A table of crystals that contain niobium and their elastic constant C12, Poisson's ratio and Debye temperature

The table lists 10 crystals that contain niobium. For each one it gives the elastic constant C12, Poisson's ratio and Debye temperature. All values were calculated with MACE-MPA-0 in MACE 0.3.16.

| crystal | structure | C12 (GPa) | Poisson's ratio | elastic Debye temperature (K) |
|---|---|---|---|---|
| TiNb2N3 | P-6m2 | 216.0 | 0.317 | 679.07 |
| NbMo7N8 | P3m1 | 245.1 | 0.319 | 631.43 |
| ZrTaNb2N4 | P3m1 | 201.5 | 0.277 | 626.04 |
| BaSr2Nb3O9 | P4/mmm | 90.3 | 0.307 | 490.28 |
| NbN | rock salt | 184.8 | 0.410 | 426.59 |
| Nb3CO2 | P-3m1 | 194.8 | 0.388 | 406.23 |
| NbMo | R-3m | 167.8 | 0.368 | 365.60 |
| Ba2LaNbO6 | Fm-3m | 71.2 | 0.368 | 319.73 |
| Ta3Nb3C2S4 | P-3m1 | 109.8 | 0.387 | 294.68 |
| SrNbRu2Si2 | P4mm | 80.2 | 0.331 | 293.54 |

In most cases, the crystal with the higher elastic constant C12 also has the higher Debye temperature. Not every crystal fits. Nb3CO2 has a higher elastic constant C12 than BaSr2Nb3O9, 194.8 GPa against 90.3 GPa. Yet its Debye temperature is lower, 406.23 K against 490.28 K. At the top for elastic constant C12 stands NbMo7N8, with 245.1 GPa. At the bottom stands Ba2LaNbO6, with 71.2 GPa. On average, the elastic constant C12 is 211.8 GPa for the 4 crystals that contain nitrogen, and 119.0 GPa for the others.